We calculated the density of states near the Fermi level and Fermi velocity of 16 crystals of two elements with AM05, using Elk, and collected the results in the table below. Before the calculations, each structure was relaxed with PBEsol. The mean atomic mass is not a calculated result. It follows from the formula.

| crystal | DOS within 0.2 eV of the Fermi level (states/eV per atom) | mean atomic mass (u) | mean Fermi velocity (×10⁵ m/s) |
|---|---|---|---|
| TiMo (CsCl type) | 1.68 | 72 | 4.3 |
| AuPt3 (Cu3Au type) | 1.05 | 196 | 4.0 |
| BaIn (CsCl type) | 0.84 | 126 | 4.9 |
| MoN (rock salt) | 0.82 | 55 | 6.2 |
| TaW (P4/mmm) | 0.71 | 182 | 6.7 |
| BaSi2 (P6/mmm) | 0.59 | 64 | 5.5 |
| TiPd3 (Cu3Au type) | 0.58 | 92 | 2.0 |
| Nb2C (CdI2 type) | 0.47 | 66 | 3.0 |
| NbC (rock salt) | 0.36 | 52 | 8.2 |
| CoSi2 (fluorite) | 0.34 | 38 | 7.6 |
| Be3In (P-6m2) | 0.31 | 35 | 8.1 |
| Ag3Au (Cu3Au type) | 0.31 | 130 | 10.7 |
| NiSi2 (fluorite) | 0.30 | 38 | 6.6 |
| LiIn (Fd-3m) | 0.20 | 61 | 6.2 |
| LiAl (Fd-3m) | 0.19 | 17 | 5.4 |
| Na2F (CdI2 type) | 0.16 | 22 | 8.3 |

The range of density of states near the Fermi level runs from 0.16 states/eV per atom for Na2F up to 1.68 states/eV per atom for TiMo. On the whole, the density of states near the Fermi level and the mean atomic mass rise together, though not in every case. MoN and Ag3Au run the other way. The density of states near the Fermi level of MoN, at 0.82 states/eV per atom, is higher than the 0.31 states/eV per atom of Ag3Au, yet the mean atomic mass of MoN is lower, at 55 u against 130 u.